**Table of crystals of four elements with density and volume per atom**

The following table holds density and volume per atom of 7 crystals of four elements, as computed with PET-OMat-S in UPET 0.3.1. The mean atomic mass is not a calculated result. It follows directly from the formula.

```
crystal,density (g/cm³),mean atomic mass (u),volume per atom (Å³)
ZrMnCrOs (I-4m2),10.87,97.10,14.827
Sc2ZrHf5N2 (Amm2),9.81,110.16,18.639
NbRuCN (R3m),8.36,55.00,10.922
BaMn2PbO6 (P-6m2),6.57,55.04,13.913
La2YTi3O9 (P-3m1),5.92,43.62,12.228
Ti4Nb2CN (P-3m1),5.86,50.41,14.290
Na2NiGeO4 (P-3m1),3.73,30.16,13.431
```

The density is highest for ZrMnCrOs (10.87 g/cm³) and lowest for Na2NiGeO4 (3.73 g/cm³). We see a general tendency for a higher density to go with a higher mean atomic mass. Compare ZrMnCrOs with Sc2ZrHf5N2: the density of ZrMnCrOs is higher (10.87 g/cm³ against 9.81 g/cm³), and still its mean atomic mass is lower, at 97.10 u against 110.16 u. Sc2ZrHf5N2 is the less dense of the two although its atoms are heavier. They take up more room, 18.639 Å³ per atom against 14.827 Å³ for ZrMnCrOs, and since density is the mean atomic mass over the volume per atom, that accounts for it. Among these crystals, 3 contain oxygen. Their density averages 5.41 g/cm³, while the rest average 8.72 g/cm³.